Below are 10 crystals of four elements. For each one, the table shows the mean nearest-neighbour distance and elastic constant C13 that come out of our MACE-MPA-0 calculations in MACE 0.3.16.

```
crystal      structure  mean nearest-neighbour distance (Å)  C13 (GPa)
KAgIBr             R3m                                 3.10       14.9
MgPbSeS           P3m1                                 2.61       27.8
Al2Ga2Sb3As        R3m                                 2.61       28.9
ZrTaPC          P4/mmm                                 2.44       48.7
MgCu2SiSe4       P-3m1                                 2.35       37.2
Co2NiRuSi8         R3m                                 2.33      138.5
Ba2ZrTiO6       P4/mmm                                 2.21       93.5
NbCrSiC            R3m                                 2.19      124.4
RbLiBi2O6           R3                                 2.19       29.7
Ba2MnNiO6       P4/mmm                                 2.14       61.6
```

When the mean nearest-neighbour distance goes up, the elastic constant C13 mostly goes down. One exception shows up with Co2NiRuSi8 and Ba2MnNiO6: Co2NiRuSi8 has the larger mean nearest-neighbour distance (2.33 Å against 2.14 Å), and still its elastic constant C13 is higher, 138.5 GPa against 61.6 GPa. Another pair that doesn't fit is ZrTaPC and RbLiBi2O6. If you put their numbers side by side, the mean nearest-neighbour distance is 2.44 Å for ZrTaPC and 2.19 Å for RbLiBi2O6, so ZrTaPC has the larger mean nearest-neighbour distance. The elastic constant C13, though, is 48.7 GPa for ZrTaPC and 29.7 GPa for RbLiBi2O6, which makes it higher for ZrTaPC. Co2NiRuSi8 has the highest elastic constant C13 in the table, 138.5 GPa, and KAgIBr has the lowest, 14.9 GPa. Ba2ZrTiO6 and RbLiBi2O6 have almost the same mean nearest-neighbour distance, 2.21 Å and 2.19 Å, but their elastic constant C13 differs clearly: 93.5 GPa against 29.7 GPa. If we split the table, the 3 crystals that contain silicon average 100.0 GPa in elastic constant C13, while the rest average 43.6 GPa.